### Calculated effective electron mass and band gap of crystals of four elements

The following table summarizes the effective electron mass and band gap of 12 crystals of four elements, as calculated with SIESTA 5.4.2 at the PBE level. The atomic positions and cell parameters had been optimized with LDA before these calculations were performed.

| crystal | structure | electron mass (mₑ) | band gap (eV) |
|---|---|---|---|
| Cs2LiLuCl6 | R-3m | 1.21 | 5.181 |
| LaLuSc2O6 | P-3m1 | 0.92 | 3.131 |
| Cs2CdSe2O6 | R-3m | 0.64 | 4.062 |
| ZrHfNi2Sn2 | R3m | 0.54 | 0.524 |
| ScZnAlO4 | R3m | 0.42 | 3.572 |
| ZrSnPb2O6 | R3m | 0.34 | 3.012 |
| K5AuSbP | P6_3mc | 0.26 | 0.844 |
| ScInCdO4 | R3m | 0.25 | 1.417 |
| KLaSn2O6 | P4/mmm | 0.21 | 1.626 |
| ScGaInN3 | C2/m | 0.19 | 1.509 |
| AlIn4As2P3 | R3m | 0.07 | 0.763 |
| Zn2CdHg2Te5 | Cm | 0.05 | 0.574 |

A tendency for the effective electron mass to be larger in crystals whose band gap is larger can be seen in the table. An exception is found for KLaSn2O6 and ZrHfNi2Sn2. The band gap of KLaSn2O6 is larger (1.626 eV against 0.524 eV), yet its effective electron mass is smaller (0.21 mₑ against 0.54 mₑ). Among the crystals considered, Cs2LiLuCl6 has the largest band gap, at 5.181 eV, while the smallest band gap, 0.524 eV, is obtained for ZrHfNi2Sn2.